The calculations covered 13 point defects in crystals that contain selenium. They were done in CP2K with LDA. The table records the defect formation energy, maximum shift of a host atom and gap between filled and empty levels for each.

| crystal | crystal structure | defect | defect formation energy (eV) | max. shift of a host atom (Å) | gap between filled and empty levels (eV) |
|---|---|---|---|---|---|
| Cd5Te2SeS2 | R3m | Te vacancy (site 1 of 2), cell of 29 atoms | 2.086 | 0.71 | 0.15 |
| Mo4Se7S | Pm | H interstitial, cell of 25 atoms | 0.755 | 0.06 | 0.00 |
| Hg2SeS | P-4m2 | Hg-on-S antisite, cell of 32 atoms | 2.074 | 0.28 | 0.00 |
| Ga3InSe4 | P3m1 | Se interstitial, cell of 33 atoms | 0.568 | 1.22 | 0.34 |
| Ga4TeSeS2 | P3m1 | H interstitial, cell of 33 atoms | 1.558 | 0.70 | 0.00 |
| GeSb2Te2Se2 | R3m | Ge-on-Se antisite (next to 3 Sb), cell of 28 atoms | 0.725 | 0.29 | 0.00 |
| Mo4Te4Se3S | Pm | Se vacancy (site 1 of 3), cell of 23 atoms | 3.450 | 0.06 | 0.00 |
| MoTeSe | P-6m2 | Mo vacancy (next to 6 Te), cell of 23 atoms | 2.716 | 0.10 | 0.00 |
| ZrSe2 | CdI2 type | Se-on-Zr antisite, cell of 27 atoms | 0.845 | 0.06 | 0.17 |
| Cd4Te2SeS | Pmm2 | Te vacancy, cell of 31 atoms | 2.304 | 0.82 | 0.98 |
| SiSe2 | Ibam | Se interstitial, cell of 49 atoms | 1.301 | 1.17 | 1.37 |
| Pb5TeSe4 | R-3m | Se vacancy (site 1 of 2), cell of 29 atoms | 2.238 | 0.18 | 0.11 |
| GeSn2Se5S | Cm | Cu interstitial, cell of 37 atoms | −0.185 | 0.28 | 0.00 |

No clear pattern connected maximum shift of a host atom with defect formation energy among these crystals. Of all the crystals, the Se vacancy in Mo4Te4Se3S reached the highest defect formation energy: 3.450 eV. The Cu interstitial in GeSn2Se5S had the lowest defect formation energy: −0.185 eV. The mean defect formation energy was 2.154 eV for the 7 crystals that contain tellurium. It was 0.893 eV for all other crystals. We treated neutral defects only. The energies refer to exchange of atoms with the pure elements.